For 14 crystals that contain rhodium, the formation energy and net spin moment per atom given below were obtained from PBEsol calculations carried out in GPAW 26.7.0. The mean atomic mass listed in the table is obtained from the formula and does not depend on the calculations.

```
crystal             mean atomic mass (u)  formation energy (eV/atom)  net moment per atom (μB)
Ni2Rh3Ru (C2/m)                       88                       0.087                       0.1
NiPtRhRu (Pmmm)                      114                       0.088                       0.2
MnRh2Si (Heusler)                     72                      −0.538                       1.2
Mn3Rh3Sn2 (P4mm)                      89                      −0.086                       1.1
Co2PtRh (P3m1)                       104                       0.066                       1.1
CoNi3Rh (Imm2)                        68                       0.036                       0.9
Ba3Mn2RhO9 (R3m)                      51                      −2.095                       0.1
Co3NiRh (Imm2)                        68                       0.048                       1.3
CoNiRhRu (Pc)                         80                       0.099                       0.6
Co5Rh (C2/m)                          66                       0.060                       1.5
Co3RhRu2 (P3m1)                       80                       0.156                       0.7
FeRhSi (P-62m)                        62                      −0.472                       0.9
Al2Co2CuRh (P-4m2)                    56                       0.120                       0.6
FeRh2Te4 (P-1)                       110                      −0.313                       0.0
```

No clear relation between net spin moment per atom and mean atomic mass is apparent in this table. Separating the 4 crystals that contain ruthenium from the others gives mean net spin moments per atom of 0.4 μB and 0.9 μB, respectively.